Calculations with PBEsol in VASP 6.6.1 give the elastic constant C44 and minimum optical phonon frequency of the 15 crystals of space group R3 collected in the table.

| crystal | C44 (GPa) | min. optical phonon at Γ (cm⁻¹) |
|---|---|---|
| Si3Ge3N8 | 105.78 | 171 |
| Co3NiSi3Ge | 97.19 | 170 |
| Co3PtSi4 | 83.48 | 121 |
| Sc3BiO6 | 70.29 | 127 |
| ScIn3O6 | 65.68 | 132 |
| MgHf2ZnO6 | 50.47 | 115 |
| ZnIn2SnO6 | 49.91 | 112 |
| Al2Ga3InP6 | 36.52 | 69 |
| Ni4Si3Ge | 36.23 | 106 |
| CaZn5O6 | 35.71 | 96 |
| ZnCdSn2O6 | 27.53 | 109 |
| Sc2GaInSe6 | 21.48 | 61 |
| ScAlGa2Se6 | 18.33 | 61 |
| CsCdAs3O6 | 12.43 | 48 |
| Ag3SBr | 12.01 | 55 |

The elastic constant C44 ranges from 12.01 GPa for Ag3SBr to 105.78 GPa for Si3Ge3N8. By and large, elastic constant C44 and minimum optical phonon frequency rise together in this table, with a higher elastic constant C44 usually meaning a higher minimum optical phonon frequency. An exception is Al2Ga3InP6: its elastic constant C44 is higher than that of ZnCdSn2O6 (36.52 GPa against 27.53 GPa), yet its minimum optical phonon frequency is lower (69 cm⁻¹ against 109 cm⁻¹). The mean elastic constant C44 is 80.67 GPa for the 4 crystals that contain silicon and 36.40 GPa for the rest of the table.